Mean nearest-neighbour distance and formation energy for a set of crystals of three elements

For 9 crystals of three elements I computed the mean nearest-neighbour distance and formation energy with PBE in VASP 6.6.1, and the results are collected in the table below. The mean atomic mass in the table is not a calculated result but follows directly from the formula.

```
crystal          mean atomic mass (u)  mean nearest-neighbour distance (Å)  formation energy (eV/atom)
K2PtSi2 (P-3m1)                  65.9                                2.667                      −0.031
Nb2As3P (C2/m)                   73.6                                2.591                      −0.570
Al4Ga3As7 (R3m)                  60.1                                2.483                      −0.426
Zr2SiC (Pmmn)                    55.6                                2.379                      −0.685
La3AlO6 (R-3)                    54.0                                2.121                      −3.259
CaZn3O4 (P-43m)                  37.5                                2.045                      −1.755
GdNbO4 (Cmmm)                    52.4                                2.042                      −2.996
VCo3N (Pm-3m)                    48.3                                2.030                       0.035
NbInO4 (Imm2)                    45.3                                1.937                      −2.197
```

Looking at the mean nearest-neighbour distance, the extremes are K2PtSi2 at 2.667 Å and NbInO4 at 1.937 Å. As a rough rule in this table, the mean atomic mass is higher for crystals whose mean nearest-neighbour distance is larger, although not every pair follows it. The trend breaks for CaZn3O4 relative to VCo3N, where a larger mean nearest-neighbour distance (2.045 Å rather than 2.030 Å) comes with a mean atomic mass that is lower, namely 37.5 u rather than 48.3 u. Despite a very similar mean nearest-neighbour distance, 2.045 Å and 2.042 Å, the mean atomic mass of CaZn3O4 (37.5 u) is clearly different from that of GdNbO4 (52.4 u).